**Table of band gap, Fermi velocity, Poisson's ratio and elastic constant C44 for crystals that contain aluminium**

This table holds the band gap, Fermi velocity, Poisson's ratio and elastic constant C44 of 10 crystals that contain aluminium. The numbers come from LDA calculations run in VASP.

\begin{tabular}{lrrrrr}
\hline
crystal & structure & band gap (eV) & mean Fermi velocity (×10⁵ m/s) & Poisson's ratio & C44 (GPa) \\
\hline
AlCu3 & Fm-3m & 0.00 & 12.0 & 0.3870 & 122 \\
Al2Cd & CdI2 type & 0.00 & 12.3 & 0.4068 & 12 \\
AlCuAg & half-Heusler & 0.00 & 11.7 & 0.4547 & 9 \\
AlRu3 & Fm-3m & 0.00 & 1.8 & 0.4398 & 99 \\
Ti2AlMo & Heusler & 0.00 & 3.2 & 0.3752 & 49 \\
Al2CuIr & Heusler & 0.00 & 8.3 & 0.3782 & 112 \\
MnCrAl2 & Heusler & 0.00 & 3.2 & 0.3022 & 126 \\
AlFe & CsCl type & 0.00 & 3.3 & 0.2553 & 159 \\
AlCuIr2 & P4/mmm & 0.00 & 3.1 & 0.3203 & 161 \\
AlRu2Mo & Heusler & 0.00 & 2.6 & 0.3398 & 123 \\
\hline
\end{tabular}

As a rule, a higher elastic constant C44 comes with a lower Poisson's ratio. There may be exceptions. Compare AlCu3 (elastic constant C44 122 GPa, Poisson's ratio 0.3870) with Ti2AlMo (elastic constant C44 49 GPa, Poisson's ratio 0.3752). AlCu3 has the higher elastic constant C44, yet the higher Poisson's ratio. The Poisson's ratio spans from 0.2553 for AlFe to 0.4547 for AlCuAg.